The table below lists the volume per atom and density of 10 crystals with the fluorite structure, which I calculated with optB88-vdW in SIESTA 5.4.2.

```
crystal  volume per atom (Å³)  density (g/cm³)
ZrS2                     20.5              4.2
CaCl2                    25.0              2.5
CdF2                     13.6              6.1
CoCl2                    19.1              3.8
PbF2                     17.9              7.6
BaCl2                    32.7              3.5
IrSi2                    16.0              8.6
SrCl2                    28.5              3.1
HgF2                     14.7              9.0
ZrO2                     11.2              6.1
```

The volume per atom and the density tended to move in opposite directions: where the volume per atom was larger, the density was mostly lower. This did not hold for IrSi2 compared with ZrO2. With a larger volume per atom of 16.0 Å³ against 11.2 Å³, IrSi2 still had a higher density, 8.6 g/cm³ against 6.1 g/cm³. The higher density of IrSi2 despite its larger volume per atom came down to atomic mass. Its atoms averaged 82.8 u, while those of ZrO2 averaged 41.1 u, and density is mean atomic mass divided by volume per atom.